## Crystals that contain selenium: mean nearest-neighbour distance and density

Calculations with SevenNet-0+D3(BJ) in SevenNet gave the mean nearest-neighbour distance and density of 9 crystals that contain selenium, which are collected in this table. No calculation was needed for the mean atomic mass, which followed from the formula.

| crystal | structure | mean nearest-neighbour distance (Å) | mean atomic mass (u) | density (g/cm³) |
|---|---|---|---|---|
| CuBSe2 | I-42d | 2.149 | 58 | 5.8 |
| Zn5CdSe6 | Amm2 | 2.384 | 76 | 5.0 |
| Zn3CdSe2S2 | Cmm2 | 2.403 | 66 | 4.9 |
| AlIn2Se3 | P1 | 2.510 | 82 | 4.9 |
| Ga2In2Se3S | P3m1 | 2.536 | 80 | 5.0 |
| In4SeS5 | C2 | 2.561 | 70 | 5.1 |
| Zr3HfSe8 | P-42m | 2.724 | 90 | 6.5 |
| PrBiSe2Cl2 | P4mm | 2.808 | 96 | 6.4 |
| Bi2TeSe2 | Cm | 2.937 | 141 | 7.7 |

Splitting the table into the 3 crystals that contain indium and the rest gave mean densities of 5.0 g/cm³ and 6.0 g/cm³. Crystals with a higher density mostly had a larger mean nearest-neighbour distance as well. The tendency did not hold for CuBSe2 and AlIn2Se3. CuBSe2 had a density of 5.8 g/cm³ and a mean nearest-neighbour distance of 2.149 Å, while AlIn2Se3 had 4.9 g/cm³ and 2.510 Å, so the higher density came with the smaller mean nearest-neighbour distance.

Not all of the crystals here are known to be makeable. Calculations of this kind did not decide this, and some exist only on paper.